Listed below are 9 crystals that contain strontium together with their band gaps. These values were obtained from PBEsol calculations in Quantum ESPRESSO. Structural relaxation was carried out in advance with PBE, not with the method used for the values reported here. It should be kept in mind that the mean atomic mass follows from the composition and was not calculated.

```json
[
  {"crystal": "SrZrAl2O6", "structure": "R32", "band gap (eV)": 3.5, "mean atomic mass (u)": 32.9},
  {"crystal": "SrF2", "structure": "fluorite", "band gap (eV)": 6.6, "mean atomic mass (u)": 41.9},
  {"crystal": "BaSrAl8", "structure": "Cmmm", "band gap (eV)": 0.0, "mean atomic mass (u)": 44.1},
  {"crystal": "Sr2HfTiO6", "structure": "I4/m", "band gap (eV)": 2.6, "mean atomic mass (u)": 49.8},
  {"crystal": "Sr2HfTiO6", "structure": "P4/mmm", "band gap (eV)": 1.8, "mean atomic mass (u)": 49.8},
  {"crystal": "Sr2HfNbO6", "structure": "P4/mmm", "band gap (eV)": 0.0, "mean atomic mass (u)": 54.3},
  {"crystal": "Sr2CaHf2O7", "structure": "I4mm", "band gap (eV)": 3.6, "mean atomic mass (u)": 57.0},
  {"crystal": "SrAgOF", "structure": "P4/nmm", "band gap (eV)": 0.3, "mean atomic mass (u)": 57.6},
  {"crystal": "BaSrHf2O6", "structure": "I-42m", "band gap (eV)": 3.9, "mean atomic mass (u)": 67.8}
]
```

A close match in mean atomic mass does not imply a close match in band gap. The mean atomic mass of Sr2CaHf2O7 is 57.0 u and that of SrAgOF is 57.6 u, while the corresponding band gaps are 3.6 eV and 0.3 eV. No clear relation between mean atomic mass and band gap is apparent in this table.